Using LDA as implemented in PySCF, the work function and density of states near the Fermi level of 10 films with (110) faces were calculated. The results are shown below. Structural relaxation had been done earlier, with PBEsol.

```
crystal,crystal structure,film,work function (eV),DOS within 0.2 eV of the Fermi level (states/eV per atom)
TaNb3(110),Fm-3m,6.9 Å,5.18,1.3
NbRh(110),–,"8 Å, Rh at the surface",4.84,1.2
Nb2RhIr(110),–,"8 Å, Ir at the surface",5.04,1.1
WMo(110),Cmme,9.0 Å,4.53,0.8
LaSe(110),–,"8 Å, La at the surface",2.79,0.6
In(110),bcc,15.8 Å,4.28,0.5
AlGaCu(110),–,"8 Å, Al at the surface",4.98,0.5
AlCu(110),P4/mmm,11.8 Å,4.67,0.3
Au(110),bcc,4.6 Å,5.81,0.3
Cd2TeSe(110),–,"8 Å, Te at the surface",4.97,0.3
```

No clear connection between the density of states near the Fermi level and the work function can be seen among these crystals. For the 3 crystals in the table that contain niobium, the mean density of states near the Fermi level comes to 1.2 states/eV per atom. The remaining crystals have a mean of 0.5 states/eV per atom.